Below are 15 crystals that contain iron with their mean nearest-neighbour distance and maximum atomic spin moment. The values come from r2SCAN calculations run in VASP. Unlike the other columns, the mean atomic mass needs no calculation. The formula fixes it.

| crystal | structure | mean atomic mass (u) | mean nearest-neighbour distance (Å) | max. spin moment of an atom (μB) |
|---|---|---|---|---|
| FeCo2NiB4 | Amm2 | 34.46 | 1.9450 | 1.2 |
| BaSc2FeO6 | R-3 | 37.91 | 2.0129 | 1.9 |
| Fe2B | I4/mcm | 40.83 | 2.1537 | 2.4 |
| FeCo2 | P-6m2 | 57.90 | 2.4684 | 2.7 |
| Fe9Ni | P-6m2 | 56.13 | 2.5172 | 2.8 |
| FeCoNi2 | P-3m1 | 58.04 | 2.4762 | 2.9 |
| Fe3Pb | Fm-3m | 93.68 | 2.6724 | 2.9 |
| Fe3PdN | Pm-3m | 57.59 | 2.0865 | 2.9 |
| Fe3Ni | Fm-3m | 56.56 | 2.4681 | 3.0 |
| FeCoNi2 | P4/mmm | 58.04 | 2.4622 | 3.0 |
| Fe3Co2Pt | P-3m1 | 80.08 | 2.4562 | 3.1 |
| CaYFe2O5 | P4/mmm | 35.63 | 2.0812 | 3.7 |
| MnFe2PdPt2 | P4/mmm | 110.53 | 2.6766 | 4.0 |
| CdFe2O4 | I4_1/amd | 41.16 | 2.0492 | 4.1 |
| FeSbO2F2 | C2/c | 41.27 | 1.9645 | 4.2 |

Crystals with a higher mean atomic mass tend to have a larger mean nearest-neighbour distance as well. Compare Fe3Co2Pt with Fe9Ni. With 80.08 u against 56.13 u, Fe3Co2Pt has the higher mean atomic mass. Its mean nearest-neighbour distance, however, is smaller, at 2.4562 Å against 2.5172 Å.

The tendency also fails for FeSbO2F2 and CaYFe2O5. With 41.27 u against 35.63 u, FeSbO2F2 has the higher mean atomic mass, but its mean nearest-neighbour distance is smaller: 1.9645 Å compared with 2.0812 Å for CaYFe2O5. The mean nearest-neighbour distance is largest for MnFe2PdPt2, at 2.6766 Å, and smallest for FeCo2NiB4, at 1.9450 Å. Whether all of these crystals can be made is not answered by such calculations. Some exist only on paper.